# Table: distance to the site's neighbours and substitution energy, boron-doped crystals

Calculated distance to the site's neighbours and substitution energy for 14 boron-doped crystals (PET-MAD-S 1.6, UPET).

| crystal | crystal structure | defect | mean distance to neighbours (Å) | substitution energy (eV) |
|---|---|---|---|---|
| Hf3CN2 | P-3m1 | B-doped, cell of 24 atoms | 2.29 | 1.0 |
| Si3GeC2 | I-4m2 | B-doped, cell of 30 atoms | 1.98 | −0.2 |
| Zr2W2C3 | R3m | B-doped, cell of 28 atoms | 2.28 | 0.3 |
| TaC | I4/mmm | B-doped, −1.6% biaxial strain in the (001) plane, cell of 32 atoms | 2.20 | −0.1 |
| Ti7WC4 | R3m | B-doped, cell of 24 atoms | 2.15 | 1.6 |
| Nb2C | CdI2 type | B-doped, cell of 27 atoms | 2.24 | 0.4 |
| TaNbCN | R3m | B-doped, cell of 28 atoms | 2.20 | 0.0 |
| HfTa3C4 | Pm-3m | B-doped, cell of 32 atoms | 2.25 | 0.3 |
| Si4Ge3Sn4C5 | Pm | B-doped, cell of 32 atoms | 2.15 | −0.8 |
| Si3Ge6Sn | Cm | B-doped, cell of 30 atoms | 2.11 | 0.6 |
| MoSiC2 | P3m1 | B-doped, cell of 48 atoms | 2.06 | 0.7 |
| V2AlC | P6_3/mmc | B-doped, cell of 32 atoms | 2.04 | 0.9 |
| Si7Ge | Pm | B-doped, cell of 32 atoms | 2.09 | 0.6 |
| MoSi2C3 | P3m1 | B-doped, cell of 48 atoms | 2.06 | 0.6 |

Plotted against the substitution energy, the distance to the site's neighbours would show no clear pattern for these entries. Range of substitution energy: from −0.8 eV for B-doped Si4Ge3Sn4C5 up to 1.6 eV for B-doped Ti7WC4. Averaged over the 4 crystals that contain germanium, the substitution energy is 0.0 eV. The remaining crystals average 0.6 eV. Each defect is neutral, and its energy assumes atoms are exchanged with the pure elements.